For 9 elemental crystals, volume per atom and density were calculated with PBEsol in JDFTx and are given in the table.

```
crystal,structure,volume per atom (Å³),density (g/cm³)
Cu,fcc,11.37,9.3
Mo,bcc,15.33,10.4
Ag,fcc,16.72,10.7
Ga,Pm-3m,18.74,6.2
Al,Pm-3m,19.69,2.3
Li,bcc,20.37,0.6
I,Fmmm,37.54,5.6
I,Cmce,39.94,5.3
Ca,fcc,41.16,1.6
```

The volume per atom ranged from 11.37 Å³ for Cu to 41.16 Å³ for Ca. On the whole, a larger volume per atom went with a lower density in this table. Against this tendency, Ag had a larger volume per atom than Cu (16.72 Å³ and 11.37 Å³) but a higher density (10.7 g/cm³ and 9.3 g/cm³). Even though its atoms took up more space, Ag was denser than Cu. The reason was the heavier average atom of Ag, 107.87 u compared with 63.55 u, since density equals mean atomic mass over volume per atom. A further case was recorded for I (Fmmm) and Al. Of the two, I (Fmmm) had the larger volume per atom, at 37.54 Å³ against 19.69 Å³. Its density, however, was higher: 5.6 g/cm³ for I (Fmmm) against 2.3 g/cm³ for Al. Mean atomic mass explains why I (Fmmm) was denser than Al even with a larger volume per atom. Its atoms averaged 126.90 u, those of Al only 26.98 u, and density is the mean atomic mass divided by the volume per atom.